Calculated values of minimum direct gap and electron affinity follow for 8 films that contain carbon. Method: PBEsol. Program: GPAW. Relaxation of the structures was done first, with r2SCAN.

```
crystal            crystal structure              film  minimum direct gap (eV)  electron affinity (eV)
GePb2C(11-20)                    R3m             4.0 Å                    0.503                     3.9
HfSiC2(11-20)                    R3m             8.2 Å                    0.796                     3.1
Ag2CO3(001)                   P2_1/m            14.8 Å                    0.809                     5.5
Si3Ge2SnC2(11-20)               P3m1             3.6 Å                    1.021                     4.0
CaC2(110)                     I4/mmm             8.1 Å                    1.945                     3.5
SiC(10-10)                  wurtzite  13.3 Å, H-capped                    2.874                     2.2
CaCN2(11-20)                    R-3m             7.4 Å                    3.245                     1.6
CsCSN(100)                      Pnma            15.9 Å                    4.243                     1.3
```

As a rule, though with exceptions, a crystal with a larger electron affinity here has a smaller minimum direct gap. Ag2CO3(001) and GePb2C(11-20) are an exception. The electron affinity of Ag2CO3(001), 5.5 eV, exceeds that of GePb2C(11-20), 3.9 eV, yet the minimum direct gap of Ag2CO3(001) is larger: 0.809 eV against 0.503 eV. The electron affinity ranges from 1.3 eV for CsCSN(100) to 5.5 eV for Ag2CO3(001).